The density and bulk modulus of crystals that contain hafnium from calculation

We start with 8 crystals that contain hafnium. Their density and bulk modulus were calculated with SevenNet-l3i5 in SevenNet, and the table shows the results. The mean atomic mass in the table is not a calculated result. It follows directly from the chemical formula.

| crystal | density (g/cm³) | bulk modulus (GPa) | mean atomic mass (u) |
|---|---|---|---|
| HfPtSi (Pnma) | 13.65 | 189.22 | 133.89 |
| Hf3VN4 (Pm-3m) | 11.84 | 285.36 | 80.31 |
| HfTa4NbSi12 (I222) | 8.24 | 181.36 | 74.01 |
| Ba2HfReO6 (P4/mmm) | 8.59 | 171.68 | 73.54 |
| ZrHf2TaSi8 (C222) | 7.48 | 140.66 | 71.15 |
| HfSi4Ge6Sn (C222) | 4.91 | 71.18 | 70.44 |
| Ba3HfNb2O9 (P4/mmm) | 7.01 | 162.10 | 61.35 |
| HfTiS4 (P2_12_12) | 4.77 | 77.17 | 59.10 |

Crystals with a higher bulk modulus tend to have a higher density as well, although the trend is not strict. One exception is worth pointing out: Hf3VN4 has a higher bulk modulus than HfPtSi (285.36 GPa against 189.22 GPa), but its density is lower, 11.84 g/cm³ compared with 13.65 g/cm³. Of all the crystals in the table, Hf3VN4 has the highest bulk modulus, at 285.36 GPa, and HfSi4Ge6Sn the lowest bulk modulus, at 71.18 GPa.